### Films that contain silicon: ionisation energy, electron affinity and minimum direct gap

The table lists the ionisation energy, electron affinity and minimum direct gap of 16 films that contain silicon, calculated with LDA in VASP. Structural relaxation had been done earlier with PBEsol, and those structures were used as input.

```
crystal            crystal structure                     film  ionisation energy (eV)  electron affinity (eV)  minimum direct gap (eV)
Si5Ge(100)                      Imm2          3.9 Å, H-capped                    5.19                     3.2                     1.97
Th5Si5Se4O16(110)                  –  13 Å, Se at the surface                    5.66                     4.2                     1.50
SnSiO4(010)                     Cmmm                    9.7 Å                    7.31                     6.0                     1.37
Si3SO5(110)                        –   11 Å, S at the surface                    7.22                     4.4                     2.88
Si2GeN4(010)                  P2_1/m                    7.4 Å                    6.12                     5.1                     1.02
Si2Ge(100)                      C2/m          5.8 Å, H-capped                    4.96                     3.6                     1.40
ZrSiC2(11-20)                    R3m                    9.9 Å                    3.90                     3.2                     0.87
SiGe2Sn(11-20)                   R3m          6.2 Å, H-capped                    4.81                     3.6                     1.36
SiS2(110)                      I-42d                    9.7 Å                    6.87                     4.5                     2.37
Y2Si2O7(110)                    C2/m                   16.1 Å                    6.67                     2.5                     4.16
SiGe(11-20)                     P3m1          7.9 Å, H-capped                    4.70                     3.6                     1.13
SiGe3(10-11)                    R-3m          3.4 Å, H-capped                    5.27                     3.3                     1.98
HfSiO4(010)                     Cmmm                    9.8 Å                    7.12                     6.2                     0.96
HfSiC2(11-20)                    R3m                    9.8 Å                    4.04                     3.3                     0.90
SiO2(100)                     Pna2_1                    5.1 Å                    8.70                     3.2                     5.51
ThSiO4(110)                        –   13 Å, O at the surface                    7.36                     3.1                     4.22
```

As a tendency, the minimum direct gap was larger for crystals with a higher ionisation energy. HfSiO4(010) and Si5Ge(100) did not follow this tendency. HfSiO4(010) had the higher ionisation energy of the two (7.12 eV against 5.19 eV), but its minimum direct gap of 0.96 eV was smaller than the 1.97 eV of Si5Ge(100). The 7 crystals that contain oxygen had a mean minimum direct gap of 2.94 eV, the others one of 1.44 eV.